For 10 crystals that contain oxygen, the effective hole mass, effective electron mass and minimum direct gap were calculated with PBEsol, using FLEUR, and are collected in the following table. The calculations were done on structures that had previously been relaxed with PBE. No calculation was needed for the mean atomic mass, since it follows from the formula.

```
crystal,hole mass (mₑ),electron mass (mₑ),mean atomic mass (u),minimum direct gap (eV)
KLi7O4 (P-43m),3.3,0.6,12.64,3.928
NaO (Immm),2.7,0.8,19.49,2.041
Mn2SO (R-3m),0.4,0.3,39.48,0.997
MgZn2CdO4 (P3m1),0.5,0.1,41.43,0.402
ScInO3 (R3c),1.8,0.4,41.55,2.632
SnO2 (I4_1/amd),4.6,0.2,50.24,1.540
LaHO (Fddd),1.1,0.6,51.97,2.170
Sr2ZrHfO6 (I4/m),2.3,0.7,54.09,3.838
TaNbAg2O6 (R-3),1.8,0.4,58.56,1.582
HfO2 (rutile),2.3,0.7,70.16,3.800
```

The effective electron mass is largest for NaO (0.8 mₑ) and smallest for MgZn2CdO4 (0.1 mₑ). The effective electron mass and the minimum direct gap broadly rise together: the crystals with a larger effective electron mass mostly have a larger minimum direct gap. This does not hold for NaO and KLi7O4. The effective electron mass of NaO is larger (0.8 mₑ against 0.6 mₑ), but its minimum direct gap is smaller, at 2.041 eV against 3.928 eV.